### Point defects in crystals that contain phosphorus: outward shift of the neighbours and maximum shift of a host atom

Below are 19 point defects in crystals that contain phosphorus. For each, outward shift of the neighbours and maximum shift of a host atom were calculated with PBEsol, using GPAW.

```
crystal	crystal structure	defect	mean outward shift of neighbours (Å)	max. shift of a host atom (Å)
Li5TiP3	C2/c	Li-on-Ti antisite, cell of 36 atoms	0.21	0.24
BaLi4P2	I4_1/amd	Li-on-P antisite, cell of 28 atoms	0.18	0.80
ZrTi3P2Te4	–	Ti vacancy (site 2 of 3), sheet, cell of 19 atoms	0.06	0.41
Si2P2S	Cmc2_1	Si vacancy, cell of 29 atoms	0.06	0.99
FePI	Pmn2_1	Fe-on-P antisite, cell of 24 atoms	0.05	0.08
AlIn5As5P	Cm	Al-on-As antisite (site 5 of 5), cell of 24 atoms	0.03	0.08
NaPdPSe4	I4/mcm	P-on-Pd antisite, cell of 28 atoms	0.01	0.09
Al2PN	P3m1	Al-on-P antisite, cell of 36 atoms	-0.02	0.54
TiPN3	Amm2	P vacancy, cell of 29 atoms	-0.05	0.98
CaMnCoP2	I-4m2	Mn vacancy, cell of 24 atoms	-0.07	0.10
BeSiP2	R3m	Be vacancy, cell of 51 atoms	-0.12	0.13
AlIn2P3	P3m1	Al vacancy, cell of 23 atoms	-0.13	0.47
Li2Fe2AsP	P4mm	As vacancy, cell of 23 atoms	-0.15	0.16
ZnGeP2	P-4m2	Ge vacancy, cell of 31 atoms	-0.26	0.28
Al5As2P3	R3m	Al vacancy (site 2 of 5), cell of 29 atoms	-0.27	0.31
Al4As3P	Amm2	As vacancy (site 2 of 2), cell of 31 atoms	-0.29	0.33
AlBP2	R3m	B vacancy, cell of 27 atoms	-0.30	1.73
In2AsP	P-4m2	As vacancy, cell of 31 atoms	-0.35	0.47
AlIn2SbP2	P3m1	In vacancy (site 1 of 4), cell of 35 atoms	-0.48	0.58
```

Sorting by maximum shift of a host atom gives no clear order in the outward shift of the neighbours. 3 crystals contain lithium. Their mean outward shift of the neighbours is 0.08 Å. For the others it is -0.13 Å. The outward shift of the neighbours is largest for the Li-on-Ti antisite in Li5TiP3 (0.21 Å) and smallest for the In vacancy in AlIn2SbP2 (-0.48 Å).